**Crystals with the hcp structure: lattice parameter c, elastic constant C12, elastic constant C44 and mean nearest-neighbour distance**

The table lists lattice parameter c, elastic constant C12, elastic constant C44 and mean nearest-neighbour distance for 7 crystals with the hcp structure. All values were calculated with SevenNet-l3i5 in SevenNet 0.13.0.

```
crystal,c (Å),C12 (GPa),C44 (GPa),mean nearest-neighbour distance (Å)
Y,5.712,27.7,15,3.5481
Ti,4.621,110.6,24,2.8691
Tc,4.423,266.0,52,2.7260
Be,3.614,124.7,67,2.2266
Sc,5.195,33.6,38,3.2265
Pd,4.592,145.6,39,2.7925
Al,4.766,73.8,14,2.8263
```

A larger mean nearest-neighbour distance mostly goes with a larger lattice parameter c here. Compare Ti (mean nearest-neighbour distance 2.8691 Å, lattice parameter c 4.621 Å) with Al (mean nearest-neighbour distance 2.8263 Å, lattice parameter c 4.766 Å). Ti has the larger mean nearest-neighbour distance, yet the smaller lattice parameter c. The largest mean nearest-neighbour distance is found for Y (3.5481 Å), the smallest for Be (2.2266 Å).